In this section I turn to 9 crystals that contain tungsten. Their minimum optical phonon frequency, maximum zone-centre phonon frequency without LO shift and density, as listed below, come from calculations with MACE-MPA-0 that I carried out in MACE.

| crystal | min. optical phonon at Γ (cm⁻¹) | max. phonon at Γ, no LO shift (cm⁻¹) | density (g/cm³) |
|---|---|---|---|
| WSiO5 (Amm2) | -130.5 | 853 | 5.764 |
| WMoO6 (P4mm) | -108.8 | 964 | 5.351 |
| WSnO5 (Pmm2) | -96.1 | 821 | 6.226 |
| Hf2WSiO8 (I-4m2) | -40.5 | 900 | 7.974 |
| HfVWC3 (P-3m1) | 53.9 | 641 | 11.777 |
| CoW4P (P4/mcc) | 57.1 | 272 | 16.644 |
| Co3Ru2W (P3m1) | 61.2 | 236 | 12.027 |
| NbWGe4 (C2/m) | 113.2 | 230 | 9.813 |
| WSiGe (C2/m) | 120.9 | 366 | 10.978 |

Looking down the table, I see that the crystals with a higher density mostly show a lower maximum zone-centre phonon frequency without LO shift. A counterexample: HfVWC3 (density 11.777 g/cm³, maximum zone-centre phonon frequency without LO shift 641 cm⁻¹) and NbWGe4 (density 9.813 g/cm³, maximum zone-centre phonon frequency without LO shift 230 cm⁻¹). The density of HfVWC3 is higher, yet its maximum zone-centre phonon frequency without LO shift is higher. In the table of phonon frequencies, a negative entry stands for an imaginary frequency. Where one appears, I take it to mean that the structure is not stable in this form.